### Table of shear modulus and elastic constant C44 for crystals of four elements

For 12 crystals of four elements, the table gives the shear modulus and elastic constant C44 as we calculate them with PET-OMAD-S, using UPET.

| crystal | structure | shear modulus (GPa) | C44 (GPa) |
|---|---|---|---|
| K2Be2BiAs | P-6m2 | 24 | 15.01 |
| MgZn2TeSe2 | P3m1 | 19 | 15.21 |
| GaIn2Te2Se | P3m1 | 19 | 20.28 |
| Si2Ge4SnPb | P3m1 | 30 | 25.71 |
| Al6SbAs2P3 | P3m1 | 34 | 29.26 |
| TiAlWMo | F-43m | 33 | 73.59 |
| SrZrB4C4 | P4/m | 127 | 85.52 |
| Y2Sc3GaN6 | R3 | 59 | 98.48 |
| Y2Sc2InN5 | R3m | 111 | 99.40 |
| Y2Sc2AlN5 | R3m | 124 | 124.20 |
| YSc3InN5 | I4mm | 130 | 128.67 |
| Ti3Al2W3C4 | P3m1 | 127 | 146.46 |

Y2Sc3GaN6 and Y2Sc2InN5 have nearly the same elastic constant C44 (98.48 GPa and 99.40 GPa), but clearly different values of shear modulus: 59 GPa and 111 GPa. We see elastic constant C44 and shear modulus move together in most rows: a crystal with a higher elastic constant C44 usually has a higher shear modulus. The tendency does not hold for Y2Sc2InN5 and SrZrB4C4. Although Y2Sc2InN5 has the higher elastic constant C44 of the two, 99.40 GPa against 85.52 GPa, its shear modulus of 111 GPa is lower than the 127 GPa of SrZrB4C4. For the remaining crystals the mean shear modulus is 52 GPa, while for the 4 that contain yttrium it is 106 GPa.